Listed here are 15 crystals that contain germanium together with their minimum direct gaps, as calculated in GPAW at the GLLB-SC level. These calculations start from structures that had already been relaxed with PBEsol. Mean atomic masses are taken from the chemical formula rather than from the calculations. These calculations say nothing about whether every crystal listed can be made, and some of them exist only on paper.

| crystal | structure | minimum direct gap (eV) | mean atomic mass (u) |
|---|---|---|---|
| Si3GeSn2 | Imm2 | 0.45 | 66 |
| SiGe | Imm2 | 1.48 | 50 |
| CaGaGeH | P3m1 | 1.53 | 46 |
| MgGeAs2 | I-42d | 1.59 | 62 |
| Y2MoGeS8 | I-4m2 | 1.68 | 50 |
| Zr2HfSi2GeN8 | Cm | 1.96 | 43 |
| Si3GeC4 | Amm2 | 2.58 | 26 |
| SiGe5N8 | I-4 | 3.83 | 36 |
| GeSnO4 | I-4m2 | 3.85 | 43 |
| Si5GeN8 | R-3m | 4.44 | 23 |
| Ti3GeO8 | P-4m2 | 4.44 | 29 |
| Si5GeN8 | F-43m | 5.77 | 23 |
| SiGeO4 | P6_3mc | 7.16 | 27 |
| Li4GeO4 | Cmcm | 7.46 | 18 |
| Li4SiGeO6 | Cm | 7.64 | 19 |

The minimum direct gap is largest for Li4SiGeO6, at 7.64 eV, and smallest for Si3GeSn2, at 0.45 eV. The minimum direct gap and the mean atomic mass tend to move in opposite directions across the table.

SiGeO4 does not follow this pattern: its mean atomic mass is higher than that of Si5GeN8 (R-3m) (27 u against 23 u), yet its minimum direct gap is larger (7.16 eV against 4.44 eV). GeSnO4 and Si3GeC4 also run against the trend: GeSnO4 has the higher mean atomic mass (43 u against 26 u), yet its minimum direct gap of 3.85 eV is larger than that of Si3GeC4 (2.58 eV).